The table below lists change in volume per atom, distance to the site's neighbours and maximum gap near the Fermi level for 13 point defects in crystals that contain aluminium. All values were calculated with r2SCAN+D3(BJ) in VASP 6.6.1.

```
crystal    crystal structure                      defect  change in volume (%)  mean distance to neighbours (Å)  max. gap near the Fermi level (eV)
ScAlSe3                 P3m1  Pb-doped, cell of 35 atoms                 3.197                           2.8271                                1.96
AlIn5Sb6                  Cm                      20% Cd                -0.759                           2.7941                                0.36
AlPS4                   I222                     6.25% I                 5.638                           2.7836                                1.27
Al8Se7S                   Pm  Sb-doped, cell of 32 atoms                 0.973                           2.6238                                1.13
Al4Se3S                 P3m1  Cd-doped, cell of 32 atoms                 0.421                           2.6148                                1.09
Al2TeSe               P6_3mc  Sb-doped, cell of 32 atoms                 0.784                           2.6127                                0.73
Mg2Al2Se5              P-3m1  In-doped, cell of 36 atoms                 1.367                           2.5816                                1.57
Al2SeS                  P3m1  As-doped, cell of 48 atoms                 0.459                           2.4033                                0.82
Rb2KAlF6               Fm-3m  Na-doped, cell of 40 atoms                -2.917                           2.3995                                7.81
Al2PN                    R3m  Si-doped, cell of 28 atoms                 4.422                           2.3685                                0.46
AlSe                   P-6m2   P-doped, cell of 32 atoms                -1.153                           2.3125                                1.03
AlClO                   Pmmn   N-doped, cell of 24 atoms                 0.943                           1.9560                                4.96
AlB2PN2                   Cm                     12.5% O                -3.545                           1.4253                                0.89
```

Na-doped Rb2KAlF6 has the largest maximum gap near the Fermi level in the table, at 7.81 eV. AlIn5Sb6 with 20% Cd has the smallest, at 0.36 eV. In this table the change in volume per atom and the maximum gap near the Fermi level show no clear relation.